For 10 crystals of four elements, the table gives the band gap and effective hole mass. The values come from calculations with GLLB-SC, carried out in GPAW 26.7.0. The calculations start from structures relaxed with another method, PBEsol.

| crystal | structure | band gap (eV) | hole mass (mₑ) |
|---|---|---|---|
| WMoPb2O8 | I-4 | 4.092 | 1.45 |
| Al4GaInP6 | C222 | 2.755 | 0.35 |
| KAg2PS4 | I-42m | 2.418 | 0.61 |
| Al4GaInSb6 | P3m1 | 0.669 | 0.19 |
| LiTi2BiO6 | R3 | 4.287 | 2.17 |
| CaAlSiH | P3m1 | 1.065 | 0.38 |
| AgCNO | R3m | 3.736 | 1.16 |
| Al2GaInN4 | P-42m | 3.316 | 0.55 |
| ZnCd5SeS5 | P2 | 2.289 | 0.37 |
| GaBSbP | P3m1 | 1.053 | 0.24 |

The effective hole mass broadly follows the band gap. The tendency does not hold for Al4GaInP6 and CaAlSiH. Although the band gap is larger for Al4GaInP6, at 2.755 eV compared with 1.065 eV, its effective hole mass of 0.35 mₑ is smaller than the 0.38 mₑ of CaAlSiH. At 4.287 eV, the band gap of LiTi2BiO6 is the largest in the table. At the other end stands Al4GaInSb6, with 0.669 eV.